Computed density of states near the Fermi level and volume per atom across crystals of space group P-6m2

For this exercise we computed the density of states near the Fermi level and volume per atom of 15 crystals of space group P-6m2 with r2SCAN+rVV10, using VASP 6.6.1, and collected the results in the following table.

| crystal | DOS within 0.2 eV of the Fermi level (states/eV per atom) | volume per atom (Å³) |
|---|---|---|
| Al2IN | 0.2 | 20.65 |
| Au3Pd | 0.4 | 16.75 |
| HfTeS | 0.4 | 26.04 |
| SnTeS | 0.4 | 26.54 |
| NbTeS | 1.1 | 23.22 |
| ZrCrN2 | 0.3 | 10.67 |
| ZrHfN2 | 0.3 | 11.73 |
| ZrMoTe4 | 0.2 | 28.37 |
| VWS4 | 0.1 | 17.84 |
| NbReTe4 | 0.8 | 26.61 |
| VWSe2S2 | 0.2 | 19.16 |
| TaWSe4 | 0.4 | 21.50 |
| Zn3Pd | 0.3 | 14.25 |
| CdSnSe2 | 0.2 | 34.04 |
| ReWTe4 | 0.5 | 26.19 |

Knowing the density of states near the Fermi level of a crystal here tells you little about its volume per atom, since the two show no clear connection.